Using VASP at the r2SCAN level, I obtained the volume per atom and formation energy for 14 crystals that contain nitrogen, as tabulated below. The mean atomic mass in the table is not a result of the calculations but follows directly from each formula.

```json
[
  {"crystal": "Hf3Ge3N8 (C2)", "volume per atom (Å³)": 12.42, "mean atomic mass (u)": 62, "formation energy (eV/atom)": -0.94},
  {"crystal": "La2PN (P4/mmm)", "volume per atom (Å³)": 23.60, "mean atomic mass (u)": 81, "formation energy (eV/atom)": -1.41},
  {"crystal": "TiNF (half-Heusler)", "volume per atom (Å³)": 9.80, "mean atomic mass (u)": 27, "formation energy (eV/atom)": -2.13},
  {"crystal": "GaInN2 (R-3m)", "volume per atom (Å³)": 11.04, "mean atomic mass (u)": 53, "formation energy (eV/atom)": -0.02},
  {"crystal": "CrMo2N3 (P-6m2)", "volume per atom (Å³)": 9.46, "mean atomic mass (u)": 48, "formation energy (eV/atom)": -0.43},
  {"crystal": "AlB3P2N2 (P3m1)", "volume per atom (Å³)": 10.15, "mean atomic mass (u)": 19, "formation energy (eV/atom)": -0.55},
  {"crystal": "MgCrN2 (P6_3/mmc)", "volume per atom (Å³)": 8.57, "mean atomic mass (u)": 26, "formation energy (eV/atom)": -0.83},
  {"crystal": "GeSnN2 (R-3m)", "volume per atom (Å³)": 12.96, "mean atomic mass (u)": 55, "formation energy (eV/atom)": 0.57},
  {"crystal": "Au4NCl (I-4m2)", "volume per atom (Å³)": 18.58, "mean atomic mass (u)": 140, "formation energy (eV/atom)": 0.55},
  {"crystal": "Pt2NCl (P-4m2)", "volume per atom (Å³)": 15.51, "mean atomic mass (u)": 110, "formation energy (eV/atom)": 0.26},
  {"crystal": "HfTaWN3 (P3m1)", "volume per atom (Å³)": 10.76, "mean atomic mass (u)": 98, "formation energy (eV/atom)": -0.92},
  {"crystal": "InBN2 (I-42d)", "volume per atom (Å³)": 9.65, "mean atomic mass (u)": 38, "formation energy (eV/atom)": -0.40},
  {"crystal": "BeSiN2 (I-42d)", "volume per atom (Å³)": 8.34, "mean atomic mass (u)": 16, "formation energy (eV/atom)": -1.44},
  {"crystal": "TaNb2N3 (Cm)", "volume per atom (Å³)": 10.85, "mean atomic mass (u)": 68, "formation energy (eV/atom)": -1.37}
]
```

A higher mean atomic mass mostly goes along with a larger volume per atom in this set. Compare HfTaWN3 and GeSnN2. The mean atomic mass of HfTaWN3 is higher (98 u against 55 u), but its volume per atom is smaller (10.76 Å³ against 12.96 Å³), contrary to the tendency. CrMo2N3 and AlB3P2N2 form a further counterexample. Here CrMo2N3 has the higher mean atomic mass, 48 u compared with 19 u for AlB3P2N2, whereas its volume per atom, 9.46 Å³, is smaller than the 10.15 Å³ found for AlB3P2N2. I find the largest volume per atom for La2PN and the smallest for BeSiN2, at 23.60 Å³ and 8.34 Å³ respectively.